Take 9 crystals of space group Cm. Their effective electron mass, effective hole mass, formation energy and mean nearest-neighbour distance, as listed below, were obtained from LDA calculations in CP2K 2026.2.

```
crystal      electron mass (mₑ)  hole mass (mₑ)  formation energy (eV/atom)  mean nearest-neighbour distance (Å)
AlGaInSb3                 0.028            0.07                      −0.140                                2.653
Cd5HgTe6                  0.035            0.09                      −0.332                                2.793
Cd6Te5Se                  0.050            0.14                      −0.386                                2.734
AlGa2In3P6                0.105            0.18                      −0.329                                2.402
Al2Ga4As3P3               0.109            0.24                      −0.425                                2.367
Al2GaIn2P5                0.345            0.25                      −0.420                                2.380
Bi4Te3S3                  0.309            0.33                      −0.273                                2.910
MgZn2CdSeS3               0.147            0.35                      −0.909                                2.362
AlGa2InSe6                0.165            0.80                      −0.576                                2.450
```

- Now compare the mean nearest-neighbour distance with the formation energy. Crystals whose mean nearest-neighbour distance is larger mostly have a higher formation energy too. This is a tendency, not a strict rule.
- Cd5HgTe6 and AlGaInSb3 break the pattern. The mean nearest-neighbour distance of Cd5HgTe6 is larger: 2.793 Å against 2.653 Å. But its formation energy is lower: −0.332 eV/atom against −0.140 eV/atom.
- Al2GaIn2P5 and MgZn2CdSeS3 almost match in mean nearest-neighbour distance: 2.380 Å against 2.362 Å. In formation energy they differ clearly: −0.420 eV/atom against −0.909 eV/atom.